# Volume per atom and minimum direct gap of crystals that contain tin

We consider 11 crystals that contain tin. Their volume per atom and minimum direct gap were calculated with VASP at the rev-vdW-DF2 level and are listed below.

\begin{tabular}{lrr}
\hline
crystal & volume per atom (Å³) & minimum direct gap (eV) \\
\hline
SnPHO3 (Cc) & 14.14 & 3.6 \\
Ba2SnO4 (I4/mmm) & 16.53 & 3.0 \\
Sn2OF2 (C2/m) & 18.67 & 2.6 \\
Sn2PbO3 (Pmmn) & 18.77 & 2.1 \\
Mg2ZnSn3O6 (Pm) & 16.09 & 1.6 \\
MgZnSnO3 (P4mm) & 16.34 & 1.6 \\
ZrPt2SnS8 (P2) & 21.10 & 1.3 \\
BaSnPCl (R3m) & 31.50 & 1.2 \\
Sn3Se2S4 (P-1) & 24.15 & 1.0 \\
ZrSnSe3S (P3m1) & 25.14 & 0.9 \\
GeSnSe2 (Pm) & 25.51 & 0.6 \\
\hline
\end{tabular}

Of the crystals listed, BaSnPCl has the largest volume per atom, 31.50 Å³, and SnPHO3 the smallest, 14.14 Å³. On the whole, the crystals with the larger minimum direct gap are those with the smaller volume per atom. Not every pair follows this pattern. For Sn2OF2 the minimum direct gap is 2.6 eV and for Mg2ZnSn3O6 it is 1.6 eV, so Sn2OF2 has the larger minimum direct gap, yet the volume per atom of Sn2OF2, 18.67 Å³, is larger than the 16.09 Å³ of Mg2ZnSn3O6. Averaged over the 6 crystals that contain oxygen, the volume per atom is 16.76 Å³. For the remaining crystals the mean is 25.48 Å³.